# A table of mean nearest-neighbour distance and band gap for crystals that contain oxygen

Here we look at 16 crystals that contain oxygen. Their mean nearest-neighbour distance and band gap, given in the table, come from calculations with PBEsol carried out in GPAW 26.7.0.

| crystal | structure | mean nearest-neighbour distance (Å) | band gap (eV) |
|---|---|---|---|
| Ba3Zr2HfO9 | Cmmm | 2.2599 | 3.23 |
| KScHf2O6 | I-42m | 2.1477 | 3.20 |
| MgTiO3 | R3m | 1.8727 | 2.26 |
| Sc2BiClO4 | P4/mmm | 2.1533 | 2.16 |
| CdSiO3 | R32 | 1.8970 | 1.70 |
| LiGaO2 | P4/mmm | 1.9444 | 0.61 |
| BaTiSO2 | P4/mmm | 2.2791 | 0.50 |
| NaCuO | P4/mmm | 2.0076 | 0.39 |
| TaFePb2O6 | C2/m | 2.1104 | 0.22 |
| CoPdSO | R3m | 2.0229 | 0.00 |
| CaNbO3 | R-3c | 2.0833 | 0.00 |
| V2SeO2 | I4/mmm | 2.1658 | 0.00 |
| KYPb2O6 | I-42m | 2.2368 | 0.00 |
| La2CrO4 | I4/mmm | 2.0812 | 0.00 |
| SrFeCO2 | P4/mmm | 2.0592 | 0.00 |
| CdO | wurtzite | 2.1809 | 0.00 |

In this set of crystals, knowing the mean nearest-neighbour distance tells us little about the band gap. The crystals Sc2BiClO4 and V2SeO2 have nearly the same mean nearest-neighbour distance, 2.1533 Å and 2.1658 Å, yet their band gap differs clearly: 2.16 eV against 0.00 eV.